This table reports calculated net spin moment per atom, formation energy and lattice parameter a for 7 crystals of space group P3m1 that contain sulfur. The calculations were made with PBE+D3(BJ) in VASP.

```
crystal      net moment per atom (μB)  formation energy (eV/atom)  a (Å)
VW3SeS7                           0.1                       -0.92  3.164
VReSe2S2                          0.0                       -0.56  3.191
VMoSe3S                           0.1                       -0.76  3.246
VMoTeSeS2                         0.1                       -0.72  3.274
V4Se7S                            0.3                       -0.73  3.280
Nb2Re2Se3S5                       0.0                       -0.67  3.303
Ti3VSe3S5                         0.1                       -1.08  3.319
```

Of the crystals in the table, Ti3VSe3S5 has the largest lattice parameter a (3.319 Å) and VW3SeS7 the smallest (3.164 Å). Sorting the crystals by formation energy does not bring their lattice parameters a into any recognizable pattern. Not all of these crystals are necessarily possible to make, and calculations of this kind do not settle the question. Some exist only on paper.